**Minimum direct gap and effective hole mass of crystals that contain titanium**

Listed below are the minimum direct gap and effective hole mass of 8 crystals that contain titanium, as calculated with mBJ in VASP 6.6.1. The geometries come from an earlier relaxation with PBEsol. No calculation is needed for the mean atomic mass, which follows from the formula alone.

| crystal | structure | minimum direct gap (eV) | mean atomic mass (u) | hole mass (mₑ) |
|---|---|---|---|---|
| HfTiPb2O6 | P4mm | 3.57 | 74 | 0.617 |
| ZrTiPb2O6 | I4/m | 2.91 | 65 | 0.740 |
| HfTiGe2O6 | I4mm | 3.22 | 47 | 0.738 |
| Sr3HfTi2O9 | P-3m1 | 3.55 | 45 | 1.396 |
| TiGe2SnO6 | P4/mmm | 2.86 | 41 | 1.473 |
| Sr3ZrTi2O9 | P-3m1 | 3.44 | 40 | 1.385 |
| TiSi2C3 | P3m1 | 1.67 | 23 | 0.825 |
| Li2TiZnH8 | P-1 | 2.09 | 11 | 2.108 |

Of all entries, HfTiPb2O6 has the largest minimum direct gap (3.57 eV) and TiSi2C3 the smallest (1.67 eV). Sorting by minimum direct gap brings out a trend: the mean atomic mass is mostly higher where the minimum direct gap is larger, even if not in every case. Against this tendency, Sr3HfTi2O9 has a larger minimum direct gap than ZrTiPb2O6 (3.55 eV against 2.91 eV) but a lower mean atomic mass (45 u against 65 u). Of the entries, 3 contain hafnium. Their mean minimum direct gap is 3.45 eV, while the remaining crystals average 2.59 eV.